The table below gives the Fermi velocity and lattice parameter a of 6 crystals of the CsCl type, calculated with revPBE in ABINIT 10.8.3.

```json
[
  {"crystal": "BeAl", "mean Fermi velocity (×10⁵ m/s)": 13.86, "a (Å)": 2.921},
  {"crystal": "AlRh", "mean Fermi velocity (×10⁵ m/s)": 5.42, "a (Å)": 3.015},
  {"crystal": "AlIr", "mean Fermi velocity (×10⁵ m/s)": 4.32, "a (Å)": 3.025},
  {"crystal": "TaMo", "mean Fermi velocity (×10⁵ m/s)": 7.24, "a (Å)": 3.242},
  {"crystal": "MgAu", "mean Fermi velocity (×10⁵ m/s)": 12.95, "a (Å)": 3.333},
  {"crystal": "MgAg", "mean Fermi velocity (×10⁵ m/s)": 12.53, "a (Å)": 3.371}
]
```

Of the crystals listed, MgAg has the largest lattice parameter a, at 3.371 Å, and BeAl the smallest lattice parameter a, at 2.921 Å. Within this set, knowing the Fermi velocity of a crystal says little about its lattice parameter a. Splitting the table, the 3 entries that contain aluminium average 2.987 Å in lattice parameter a, compared with 3.315 Å for the others.